For 8 crystals of space group Cm, the density of states near the Fermi level and mean nearest-neighbour distance were calculated with AM05 using SIESTA. The results are collected in the following table.

```
crystal    DOS within 0.2 eV of the Fermi level (states/eV per atom)  mean nearest-neighbour distance (Å)
Ga3InSbN3                                                        0.2                                 2.03
TiWN                                                             0.4                                 2.07
PbBi3                                                            0.6                                 3.13
In2Ag2Sb                                                         0.4                                 3.00
In2Ag2Bi                                                         0.4                                 3.00
AlBSb2                                                           0.3                                 2.30
GeBi3                                                            0.5                                 2.91
Ta2SbPS2                                                         0.4                                 2.49
```

- The highest density of states near the Fermi level in the table belongs to PbBi3 (0.6 states/eV per atom), the lowest to Ga3InSbN3 (0.2 states/eV per atom).
- Crystals with a higher density of states near the Fermi level tend to have a larger mean nearest-neighbour distance as well, although the relation is not strict.
- The tendency does not hold for GeBi3 and In2Ag2Sb: with 0.5 states/eV per atom the density of states near the Fermi level of GeBi3 is higher than the 0.4 states/eV per atom of In2Ag2Sb, while the mean nearest-neighbour distance of GeBi3, 2.91 Å, is smaller than that of In2Ag2Sb, 3.00 Å.
- The 3 crystals that contain bismuth have a mean density of states near the Fermi level of 0.5 states/eV per atom, compared with 0.3 states/eV per atom for the remaining ones.